**Calculated refractive index and minimum direct gap for crystals that contain potassium**

The table lists the refractive index and minimum direct gap of 12 crystals that contain potassium, calculated with r2SCAN in the unnamed plane-wave code.

```
crystal            structure  long-wavelength refractive index  minimum direct gap (eV)
KLuS2                   R-3m                               2.1                    3.576
K2Au2GeSe4              Fddd                               2.4                    1.739
K2Na3I5               I4/mmm                               1.7                    4.305
KTaO3                    R-3                               1.8                    5.206
KNbO3                   P4mm                               2.3                    2.902
K4ZnP2                  R-3m                               2.1                    1.403
KH                 rock salt                               1.6                    3.878
ThK2F6                 P-62m                               1.5                    7.310
RbKNb2O6                 R3m                               2.2                    2.897
KMgF3       cubic perovskite                               1.4                    8.613
K4GeCS6                P-62m                               1.8                    2.229
K3NbO8                 I-42m                               1.6                    3.434
```

Of all entries, KMgF3 has the largest minimum direct gap (8.613 eV) and K4ZnP2 the smallest minimum direct gap (1.403 eV). The minimum direct gap and the refractive index tend to move in opposite directions: a larger minimum direct gap usually comes with a lower refractive index. The tendency does not hold for KTaO3 and K3NbO8. Although KTaO3 has a larger minimum direct gap (5.206 eV against 3.434 eV), its refractive index of 1.8 is higher than the 1.6 of K3NbO8.